**Films that contain silicon: work function and density of states near the Fermi level**

The table lists work function and density of states near the Fermi level for 14 films that contain silicon, calculated with LDA in GPAW 26.7.0. Geometry relaxation was done separately, with PBEsol.

```
crystal        crystal structure                     film  work function (eV)  DOS within 0.2 eV of the Fermi level (states/eV per atom)
TaCo2Si3(111)                  –  12 Å, Ta at the surface                 4.0                                                       0.35
CoSi2(111)              fluorite                    6.2 Å                 5.2                                                       0.58
CoNiSiGe(010)             Pmc2_1                   11.6 Å                 4.6                                                       0.36
CoNiSi4(100)                   –   8 Å, Co at the surface                 5.2                                                       0.41
CaSi2(10-11)                R-3m                    9.7 Å                 4.1                                                       0.53
WSiGe(100)                  I4mm                    8.1 Å                 5.1                                                       0.54
WMoSi4(110)                 Cmme                    7.8 Å                 5.0                                                       0.42
Ti2SiGe(100)                C2/m                    8.7 Å                 4.0                                                       0.73
Pd2SiGe(100)                P2_1                   14.8 Å                 4.8                                                       0.35
NiSiGe(110)         half-Heusler                    3.9 Å                 4.8                                                       0.41
Mo6SiSn(0001)                  –   9 Å, Si at the surface                 5.0                                                       0.53
Zr2Si(101)                I4/mcm                   10.3 Å                 3.6                                                       0.80
Co4SiGe(010)              P2_1/m                    5.6 Å                 4.9                                                       1.32
WSi2(110)                 I4/mmm                   11.4 Å                 4.6                                                       0.47
```

Sorting by work function gives no recognizable pattern in density of states near the Fermi level.